### Calculated band gaps for crystals of three elements

In this section we look at 10 crystals of three elements, whose band gaps were calculated with PBEsol in FLEUR and are given in the table below. The starting point for these calculations was a set of structures already relaxed with rVV10. The mean atomic mass in the table is not a result of the calculations but follows directly from the formula.

```
crystal    structure  mean atomic mass (u)  band gap (eV)
WMoTe4         P-6m2                   132           0.75
TiCrI6            R3                   108           0.00
MoTeSe         P-6m2                   101           0.48
WMoSe4         P-6m2                    99           0.86
Sc2Ge2Te5      P-3m1                    97           0.68
Sc4GeTe7       P-3m1                    95           0.47
Hf2SeS3         P3m1                    89           0.58
Sc2Ge2Se5      P-3m1                    70           0.75
WMoS4          P-6m2                    68           0.86
Zr2SeS3         P3m1                    60           0.49
```

In this table, the band gap and the mean atomic mass show no clear relation to each other. Averaging over the 3 crystals that contain tungsten, we obtain a band gap of 0.82 eV, whereas the rest of the table gives 0.49 eV.